The table below lists the formation energy and volume per atom of 7 crystals of three elements, calculated with PBE in VASP. The mean atomic mass needs no calculation of this kind, since it is fixed by the formula of each crystal.

```
crystal            formation energy (eV/atom)  volume per atom (Å³)  mean atomic mass (u)
ZrTa2C3 (C2/m)                          -0.77                  11.8                  81.5
Tm3Cr11C4 (Cmmm)                         0.06                  12.4                  62.6
Sr5Ni17Ge8 (Amm2)                       -0.38                  16.0                  67.2
TaNbSb2 (C2)                            -0.06                  21.4                 129.3
DyFePb (Pnma)                           -0.07                  22.5                 141.8
Tm3MnRu (P6_3/m)                         0.02                  24.2                 132.6
CsNaAu2 (P4/mmm)                        -0.25                  30.9                 137.5
```

The volume per atom ranges from 11.8 Å³ for ZrTa2C3 to 30.9 Å³ for CsNaAu2. On the whole, the mean atomic mass follows the volume per atom. Where the volume per atom is larger, the mean atomic mass is usually higher too. Compare Tm3Cr11C4 with ZrTa2C3. The former has the larger volume per atom, 12.4 Å³ against 11.8 Å³, but its mean atomic mass is lower, 62.6 u against 81.5 u. Because PBE usually overestimates volumes slightly, the densities it gives are slightly too low.